For 9 crystals that contain iron, the Fermi velocity and net spin moment per atom come from calculations with revPBE in FLEUR MaX-R8.1. The table collects them. Before these calculations, the structures had been relaxed with PBEsol. The calculations do not give the mean atomic mass. It is derived from the formula of each crystal.

| crystal | mean Fermi velocity (×10⁵ m/s) | mean atomic mass (u) | net moment per atom (μB) |
|---|---|---|---|
| MnAlFePt (F-43m) | 1.5 | 83.2 | 1.006 |
| Fe3Ge (Cu3Au type) | 2.5 | 60.0 | 1.586 |
| Fe2Ni (CdI2 type) | 2.7 | 56.8 | 1.892 |
| FeCoPd2 (Pmmm) | 2.9 | 81.9 | 1.386 |
| FeCoNi2 (Pmmm) | 3.1 | 58.0 | 1.409 |
| FeCoPdIr (Pmmm) | 3.1 | 103.4 | 1.261 |
| FeCoPt2 (Pmmm) | 3.2 | 126.2 | 1.389 |
| FeNi (P4/mmm) | 4.8 | 57.3 | 1.589 |
| MnAlFeAu (F-43m) | 4.9 | 83.7 | 1.228 |

- Crystals with a higher mean atomic mass mostly have a smaller net spin moment per atom.
- FeCoPt2 and MnAlFePt go against this. FeCoPt2 has a higher mean atomic mass (126.2 u against 83.2 u), yet its net spin moment per atom is larger (1.389 μB against 1.006 μB).
- The net spin moment per atom ranges from 1.006 μB for MnAlFePt to 1.892 μB for Fe2Ni.
- A similar mean atomic mass does not mean a similar net spin moment per atom. MnAlFePt has 83.2 u and FeCoPd2 has 81.9 u, but their net spin moments per atom are 1.006 μB and 1.386 μB.
- The mean net spin moment per atom is 1.630 μB for the 3 crystals that contain nickel, and 1.309 μB for the others.